**Mean nearest-neighbour distance, minimum direct gap, minimum optical phonon frequency and elastic constant C12 of crystals of three elements**

The table below lists the mean nearest-neighbour distance, minimum direct gap, minimum optical phonon frequency and elastic constant C12 of 15 crystals of three elements, all calculated with PBEsol in VASP 6.6.1.

| crystal | structure | mean nearest-neighbour distance (Å) | minimum direct gap (eV) | min. optical phonon at Γ (cm⁻¹) | C12 (GPa) |
|---|---|---|---|---|---|
| Pb5TeSe4 | R-3m | 3.069 | 0.3 | 32 | 26 |
| CsYS2 | R-3m | 2.917 | 2.5 | 64 | 24 |
| CaMgGe | half-Heusler | 2.906 | 1.1 | 209 | 17 |
| In2HgTe4 | I-4 | 2.812 | 0.5 | 39 | 19 |
| LiAuI2 | R3m | 2.734 | 0.5 | 18 | 28 |
| Rb2TiCl6 | Fm-3m | 2.595 | 2.1 | 43 | 10 |
| CsAu3S2 | P-3m1 | 2.551 | 1.9 | 41 | 12 |
| NaLi5P2 | P3m1 | 2.513 | 1.6 | 116 | 20 |
| Al6AsP5 | P3m1 | 2.374 | 2.1 | 54 | 55 |
| LiAlC | P6_3/mmc | 2.179 | 2.1 | −119 | 150 |
| CaAl2C2 | P-3m1 | 2.176 | 1.8 | 200 | 64 |
| HfCdN2 | P3m1 | 2.166 | 1.1 | 64 | 114 |
| Hf5SiN8 | F-43m | 1.995 | 1.1 | 49 | 168 |
| CaTeO4 | I4_1/a | 1.940 | 2.0 | 89 | 79 |
| SrZnO2 | R-3m | 1.940 | 3.0 | 117 | 35 |

Mean nearest-neighbour distance and elastic constant C12 tend to move in opposite directions here. The crystals with a larger mean nearest-neighbour distance mostly show a lower elastic constant C12. Pb5TeSe4 and Rb2TiCl6 go against this. Pb5TeSe4 has the larger mean nearest-neighbour distance of the two (3.069 Å against 2.595 Å), yet its elastic constant C12 is higher: 26 GPa against 10 GPa. With mean nearest-neighbour distance values of 2.179 Å and 2.176 Å, LiAlC and CaAl2C2 are almost level. Their elastic constant C12 is not, at 150 GPa for LiAlC and 64 GPa for CaAl2C2. The highest elastic constant C12 belongs to Hf5SiN8 (168 GPa), the lowest to Rb2TiCl6 (10 GPa). A negative number in the phonon table marks an imaginary frequency. That means the structure is not stable in this form.